### Crystals of space group Immm: bulk modulus and volume per atom

For 10 crystals of space group Immm, the bulk modulus and volume per atom were calculated with PET-OMat-S using UPET 0.3.1, and the results are given below.

| crystal | bulk modulus (GPa) | volume per atom (Å³) |
|---|---|---|
| MnFeNi5Pt | 179.1 | 11.86 |
| Ni2RuSi6 | 158.6 | 13.91 |
| Fe2Ni3 | 183.0 | 11.14 |
| Sc3Ga2N5 | 193.4 | 10.87 |
| Ta2MoSi6 | 183.6 | 14.36 |
| InSb | 46.3 | 28.19 |
| Sc3Al2N5 | 209.7 | 10.35 |
| Sc3In2N5 | 178.6 | 12.14 |
| Ti3NbO8 | 207.8 | 11.12 |
| ZnCd2NiF8 | 89.0 | 13.92 |

Sc3Al2N5 has the highest bulk modulus, 209.7 GPa, while InSb has the lowest, 46.3 GPa. Where the bulk modulus is higher, the volume per atom is mostly smaller. The tendency does not hold for Ta2MoSi6 and Sc3In2N5. Although the bulk modulus of Ta2MoSi6, 183.6 GPa, is higher than that of Sc3In2N5, 178.6 GPa, its volume per atom of 14.36 Å³ is larger than the 12.14 Å³ of Sc3In2N5. In Sc3Al2N5 209.7 GPa, Sc3Ga2N5 193.4 GPa, Sc3In2N5 178.6 GPa, only one element changes, down its group, and the bulk modulus drops with every step.